Using GPAW with PBE, we computed the work function and density of states near the Fermi level for a set of 13 films with (110) faces that contain ruthenium, listed in the table that follows. Structural relaxation was done in a separate step with PBEsol, ahead of these calculations.

| crystal | crystal structure | film | work function (eV) | DOS within 0.2 eV of the Fermi level (states/eV per atom) |
|---|---|---|---|---|
| MgZrGaRu(110) | F-43m | 4.5 Å | 3.588 | 1.3 |
| IrRu(110) | P4/mmm | 11.4 Å | 5.240 | 1.2 |
| Fe2Ni3Ru(110) | – | 10 Å, Ru at the surface | 4.825 | 1.1 |
| HgRu2Si(110) | P4/mmm | 8.3 Å | 4.703 | 1.1 |
| Al2CoRu(110) | P4/mmm | 10.3 Å | 4.789 | 0.8 |
| MgZrInRu(110) | P4mm | 11.6 Å | 4.063 | 0.7 |
| NiRuGe2(110) | P4/mmm | 8.5 Å | 4.588 | 0.7 |
| HfRu(110) | CsCl type | 11.4 Å | 4.315 | 0.6 |
| NiRuSi2(110) | – | 8 Å, Ru at the surface | 4.699 | 0.6 |
| Al2NiRu(110) | P4/mmm | 8.4 Å | 4.785 | 0.5 |
| Ni2IrRuSi4(110) | – | 8 Å, Ir at the surface | 4.871 | 0.5 |
| Ru2SiGe(110) | P4/mmm | 8.3 Å | 4.819 | 0.5 |
| Al2CuRu(110) | P4/mmm | 8.6 Å | 4.726 | 0.4 |

MgZrGaRu(110) stands out with the highest density of states near the Fermi level in the table (1.3 states/eV per atom), and Al2CuRu(110) has the lowest density of states near the Fermi level (0.4 states/eV per atom). Across this set, knowing the work function of a crystal says little about its density of states near the Fermi level. For the 3 entries that contain aluminium, the mean density of states near the Fermi level comes to 0.6 states/eV per atom, while the remaining crystals average 0.8 states/eV per atom. A nearly equal work function, 4.703 eV for HgRu2Si(110) and 4.726 eV for Al2CuRu(110), does not mean a similar density of states near the Fermi level: here it is 1.1 states/eV per atom against 0.4 states/eV per atom.